Crystals of three elements, computed minimum direct gaps

Calculated minimum direct gaps for 7 crystals of three elements follow. Method: vdW-DF2, program: VASP. These calculations start from structures relaxed with HSE06. The mean atomic mass column comes from the chemical formula, not from the calculations.

```
crystal          mean atomic mass (u)  minimum direct gap (eV)
AuSbTe (C2/c)                  148.78                    0.529
NiPbO2 (Cmcm)                   74.47                    0.634
BaNiO2 (Cmcm)                   57.01                    0.658
Sr2NF (Fd-3m)                   52.06                    1.202
SrNiO2 (Cmcm)                   44.58                    0.641
CaMoO4 (I4_1/a)                 33.34                    3.593
CaNiO2 (Cmcm)                   32.69                    0.843
```

The largest minimum direct gap in the table belongs to CaMoO4 (3.593 eV), the smallest to AuSbTe (0.529 eV). Crystals with a higher mean atomic mass mostly have a smaller minimum direct gap. BaNiO2 and SrNiO2 go against this tendency. BaNiO2 has the higher mean atomic mass (57.01 u against 44.58 u), yet its minimum direct gap is larger: 0.658 eV against 0.641 eV.